Calculated bulk modulus and density of crystals of space group Pm-3m

We calculated the bulk modulus and density of 16 crystals of space group Pm-3m with PBEsol. The calculations were run in VASP 6.6.1. The results are in the table.

```
crystal	bulk modulus (GPa)	density (g/cm³)
TiV3N4	332	6.15
ScHf3N4	277	11.75
LuTi3N4	261	7.62
Lu4As3P	92	9.15
La3YSe4	80	6.48
Sn4SbAs3	70	6.91
Ag3SbTe4	69	7.84
Sc3GeSn	67	4.44
Sc3GaPb	59	5.47
Sr3PbS4	55	4.70
Ca3MgSe4	54	3.94
Ca3TlN	53	4.84
Sn4Te3Se	50	6.52
CaSn3Te4	47	6.02
Cs3KF4	27	4.27
Na4HCl3	25	1.99
```

The highest density belongs to ScHf3N4, with 11.75 g/cm³. The lowest density belongs to Na4HCl3, with 1.99 g/cm³. The bulk modulus and the density tend to rise together. A crystal with a higher bulk modulus usually has a higher density too. The trend does not hold for TiV3N4 and Ag3SbTe4. TiV3N4 has a bulk modulus of 332 GPa and Ag3SbTe4 one of 69 GPa. Still, the density of TiV3N4 is lower: 6.15 g/cm³ against 7.84 g/cm³.